Below are minimum direct gap and mean nearest-neighbour distance of 10 sheets that contain tin, calculated with PBE using CP2K.

```
crystal,minimum direct gap (eV),mean nearest-neighbour distance (Å)
SnI2,2.467,3.24
PtSnSeS3,1.641,2.47
GeSn2S6,1.455,2.50
SiSn2S6,1.330,2.42
Sn3Se2S4,1.024,2.65
SnSb2Te4,0.845,3.10
HfSn3Se4S4,0.790,2.65
Sn4TeSe4S3,0.744,2.71
ZrSn2Se6,0.688,2.74
GeSnSe3S,0.435,2.58
```

Sorting by the minimum direct gap does not sort the mean nearest-neighbour distance in any clear way. At 3.24 Å, the mean nearest-neighbour distance of SnI2 is the largest here. The mean nearest-neighbour distance of SiSn2S6, 2.42 Å, is the smallest.